Point defects in crystals that contain antimony: distance to the site's neighbours and change in volume per atom

The table holds calculated distance to the site's neighbours and change in volume per atom. It covers 11 point defects in crystals that contain antimony. The calculations used PBEsol in VASP.

| crystal | crystal structure | defect | mean distance to neighbours (Å) | change in volume (%) |
|---|---|---|---|---|
| Na9Sb2P | Immm | Ge-doped, cell of 24 atoms | 3.367 | -0.986 |
| Ga4Sb3P | P-43m | Pb-doped, cell of 32 atoms | 2.846 | 2.541 |
| GaInSbP | Pm | Pb-doped, cell of 32 atoms | 2.800 | 1.097 |
| AlGa5Sb2As4 | Cm | Cd-doped, cell of 24 atoms | 2.633 | 1.201 |
| AlGa3SbAs3 | Amm2 | Hg-doped, cell of 32 atoms | 2.621 | 0.900 |
| Mn2NiPdSb2 | R3m | 25% V, +2% biaxial strain in the (0001) plane | 2.581 | 0.028 |
| In3SbP2 | P3m1 | Si-doped, cell of 24 atoms | 2.558 | -2.472 |
| Al2SbAs | R3m | Si-doped, cell of 28 atoms | 2.530 | -0.752 |
| Al2InSb2As | P3m1 | Si-doped, cell of 24 atoms | 2.460 | -2.078 |
| Al4GaSb5 | R3m | Si-doped, cell of 40 atoms | 2.458 | -1.276 |
| Al2Ga4SbAs5 | P3m1 | 25% Be | 2.343 | -2.453 |

There is a positive tendency. Where the distance to the site's neighbours is larger, the change in volume per atom is mostly larger too. Not every pair fits. For Ge-doped Na9Sb2P the distance to the site's neighbours is 3.367 Å and the change in volume per atom is -0.986 %. For Cd-doped AlGa5Sb2As4 they are 2.633 Å and 1.201 %. The change in volume per atom of Ge-doped Na9Sb2P is smaller, although its distance to the site's neighbours is larger. Likewise, the distance to the site's neighbours of Si-doped In3SbP2, 2.558 Å, is larger than that of Si-doped Al4GaSb5, 2.458 Å. The change in volume per atom of Si-doped In3SbP2 is smaller, however: -2.472 % compared with -1.276 %. Crystals that contain gallium: 6 entries, mean change in volume per atom 0.335 %. All others: mean change in volume per atom -1.252 %. The largest change in volume per atom belongs to Pb-doped Ga4Sb3P, at 2.541 %. The smallest change in volume per atom belongs to Si-doped In3SbP2, at -2.472 %.